## Calculated band gaps for crystals of two elements

Below are the band gaps for 10 crystals of two elements, calculated with TASK as implemented in VASP. The geometries used here come from an earlier relaxation with r2SCAN. The mean atomic mass given in the table is derived from the formula alone.

| crystal | structure | band gap (eV) | mean atomic mass (u) |
|---|---|---|---|
| YN | rock salt | 1.1 | 51.46 |
| SiO2 | P3_221 | 8.8 | 20.03 |
| Ga2S3 | Cc | 3.2 | 47.13 |
| BeO | P4_2/mnm | 9.6 | 12.51 |
| HfN | rock salt | 0.0 | 96.25 |
| MgO | rock salt | 7.3 | 20.15 |
| Al2Ru | Pnma | 0.0 | 51.68 |
| HfO2 | fluorite | 5.2 | 70.16 |
| CdS | zinc blende | 2.6 | 72.23 |
| HfPd3 | Cu3Au type | 0.0 | 124.44 |

The 4 crystals that contain oxygen have a mean band gap of 7.7 eV, against 1.2 eV for the rest. Crystals with a larger band gap tend to have a lower mean atomic mass, though the trend is not strict. This does not hold for HfO2 and YN: the band gap of HfO2 is larger (5.2 eV compared with 1.1 eV), but its mean atomic mass is higher, 70.16 u against 51.46 u.